# Computed volume per atom and density for crystals of space group P-4m2

The table gives the volume per atom and density calculated for 6 crystals of space group P-4m2. The calculations were performed with VASP at the PBEsol level. The mean atomic mass is included for reference and is derived from the chemical formula rather than from the calculations.

| crystal | volume per atom (Å³) | mean atomic mass (u) | density (g/cm³) |
|---|---|---|---|
| ZnAs2C | 16.9 | 56.81 | 5.59 |
| ZnSn2N2 | 17.3 | 66.16 | 6.35 |
| La2Bi2S4OF | 21.4 | 85.90 | 6.68 |
| Tl2SbP3 | 24.5 | 103.91 | 7.05 |
| BeGeSb2 | 25.1 | 81.29 | 5.38 |
| MgSnSb2 | 34.4 | 96.63 | 4.67 |

In most cases, the mean atomic mass is higher where the volume per atom is larger. This tendency does not hold for BeGeSb2 and La2Bi2S4OF. Although BeGeSb2 has the larger volume per atom of the two (25.1 Å³ against 21.4 Å³), its mean atomic mass, 81.29 u, is lower than that of La2Bi2S4OF, 85.90 u. Among the crystals considered, MgSnSb2 has the largest volume per atom, at 34.4 Å³, while the smallest volume per atom, 16.9 Å³, is obtained for ZnAs2C. The mean volume per atom amounts to 28.0 Å³ for the 3 crystals that contain antimony and to 18.5 Å³ for the others.